## Table of net spin moments per atom for crystals that contain oxygen

The following table covers 9 crystals that contain oxygen. The net spin moments per atom given there were calculated in GPAW 26.7.0 with RPBE. The calculations used crystal structures that had previously been relaxed with PBE. The mean atomic mass follows from the formula alone and was not calculated.

```
crystal	structure	mean atomic mass (u)	net moment per atom (μB)
TiNbV2O8	Pm	31	0.25
MnH4Cl2O2	C2/m	18	0.56
CdCoO2	P4/mmm	51	0.75
CoSnO2	Pmmm	52	0.00
YV3O6	R3	34	0.60
TaFeGePbO6	F-43m	61	0.49
Ba2MnSnO6	P-3m1	54	0.30
Mn4ZnO8	C2/m	32	0.15
Ba2TaFeO6	P4/mmm	61	0.43
```

In this table, the mean atomic mass and the net spin moment per atom do not appear to be related in any clear way. The largest net spin moment per atom belongs to CdCoO2 (0.75 μB), and the smallest net spin moment per atom to CoSnO2 (0.00 μB).